Maximum gap near the Fermi level and maximum shift of a host atom for a set of point defects in crystals that contain zinc

The maximum gap near the Fermi level and maximum shift of a host atom given here for 15 point defects in crystals that contain zinc came from r2SCAN calculations run in VASP.

| crystal | crystal structure | defect | max. gap near the Fermi level (eV) | max. shift of a host atom (Å) |
|---|---|---|---|---|
| Zn5Te4Se | Cm | Zn-on-Te antisite (site 4 of 4), cell of 30 atoms | 0.67 | 0.89 |
| ZnGeP2 | I-42d | Ge-on-Zn antisite, cell of 32 atoms | 0.78 | 0.03 |
| MgZn2Se3 | P3m1 | Mg interstitial, cell of 25 atoms | 0.88 | 2.59 |
| MgZnSe2 | R-3m | Mg-on-Zn antisite, cell of 28 atoms | 1.05 | 0.04 |
| ZnCdO2 | R3m | O vacancy (next to 1 Cd and 3 Zn), cell of 27 atoms | 1.14 | 0.45 |
| MgZnCdO3 | P2_1/m | Zn-on-Mg antisite, cell of 24 atoms | 1.32 | 0.05 |
| ZnO | rock salt | Li interstitial, cell of 33 atoms | 1.50 | 0.31 |
| MgZn3O4 | Amm2 | Zn-on-Mg antisite, cell of 32 atoms | 1.55 | 0.02 |
| MgZnSnO4 | Imma | O vacancy (next to 1 Mg, 2 Sn and 1 Zn), cell of 27 atoms | 1.58 | 0.15 |
| Zn3SeS2 | P3m1 | S interstitial, cell of 25 atoms | 1.69 | 1.37 |
| MgZn2O3 | R3 | O vacancy (site 1 of 4), cell of 23 atoms | 2.02 | 0.20 |
| ZnS | P6_3mc | S vacancy (site 2 of 3), cell of 35 atoms | 2.45 | 0.51 |
| ZnAl4CdO8 | F-43m | O vacancy (next to 3 Al and 1 Zn), cell of 27 atoms | 2.50 | 0.44 |
| MgZnO2 | R-3m | Zn vacancy, cell of 31 atoms | 3.12 | 0.13 |
| Mg6ZnCdO8 | P2/m | Mg vacancy (site 4 of 4), cell of 31 atoms | 3.22 | 0.13 |

The maximum shift of a host atom was largest for the Mg interstitial in MgZn2Se3 and smallest for the Zn-on-Mg antisite in MgZn3O4, with values of 2.59 Å and 0.02 Å. In this set, the maximum gap near the Fermi level did not follow the maximum shift of a host atom in any clear way. The 4 crystals that contain selenium had a mean maximum shift of a host atom of 1.22 Å, the others one of 0.22 Å.